**Density of states near the Fermi level, maximum shift of a host atom and defect formation energy of oxygen interstitials**

For 9 oxygen interstitials, the density of states near the Fermi level, maximum shift of a host atom and defect formation energy given here were calculated with PBEsol, using the unnamed plane-wave code.

| crystal | crystal structure | defect | DOS within 0.4 eV of the Fermi level (states/eV per atom) | max. shift of a host atom (Å) | defect formation energy (eV) |
|---|---|---|---|---|---|
| Hf6O | P-31c | O interstitial, cell of 43 atoms | 0.58 | 0.0 | 0.648 |
| NaMnP | P4/nmm | O interstitial, cell of 25 atoms | 0.58 | 0.1 | -0.923 |
| Ta2NbN3 | P-62c | O interstitial, cell of 37 atoms | 0.11 | 0.1 | -2.087 |
| Hf3Al4C6 | R-3m | O interstitial, cell of 53 atoms | 0.14 | 0.3 | -0.680 |
| SiGe2Sn | R3m | O interstitial, cell of 33 atoms | 0.08 | 0.4 | -2.531 |
| GeSn | wurtzite | O interstitial, cell of 37 atoms | 0.08 | 0.5 | -1.436 |
| Ga2Ag9Sn | P-3m1 | O interstitial, cell of 37 atoms | 0.30 | 0.5 | -0.772 |
| RhIrO4 | Cmmm | O interstitial, cell of 25 atoms | 0.46 | 0.7 | 3.105 |
| PtSi | Pnma | O interstitial, cell of 33 atoms | 0.21 | 0.8 | -0.343 |

At 3.105 eV, the defect formation energy of the O interstitial in RhIrO4 is the highest listed here. The lowest value, -2.531 eV, is that of the O interstitial in SiGe2Sn. Taken as a whole, the table shows a tendency for the defect formation energy to be higher in crystals whose density of states near the Fermi level is higher. The O interstitial in NaMnP goes against this trend. Its density of states near the Fermi level is higher than that of the O interstitial in PtSi, 0.58 states/eV per atom against 0.21 states/eV per atom. Yet its defect formation energy is lower, -0.923 eV against -0.343 eV. The 3 crystals that contain tin have a mean defect formation energy of -1.580 eV, and the others one of -0.047 eV. The defects are neutral, and their energies are given for atoms exchanged with the pure elements.